For 8 crystals of space group P-4m2, mean nearest-neighbour distances were calculated with Stillinger-Weber using LAMMPS 22 Jul 2025 and are tabulated below. The mean atomic mass requires no calculation, only the formula.

| crystal | mean nearest-neighbour distance (Å) | mean atomic mass (u) |
|---|---|---|
| Zn3HgS4 | 2.372 | 66 |
| Zn3CdS4 | 2.373 | 55 |
| ZnCdSeS | 2.454 | 72 |
| Zn3CdTe2S2 | 2.499 | 78 |
| Cd3HgS4 | 2.528 | 83 |
| Zn6Te5S | 2.578 | 89 |
| Cd4Se3S | 2.589 | 90 |
| Zn3CdTe4 | 2.668 | 102 |

The mean nearest-neighbour distance is largest for Zn3CdTe4 (2.668 Å) and smallest for Zn3HgS4 (2.372 Å). Crystals with a higher mean atomic mass mostly have a larger mean nearest-neighbour distance. Compared with Zn3CdS4, Zn3HgS4 has the higher mean atomic mass (66 u against 55 u), yet its mean nearest-neighbour distance of 2.372 Å is smaller than the 2.373 Å of Zn3CdS4.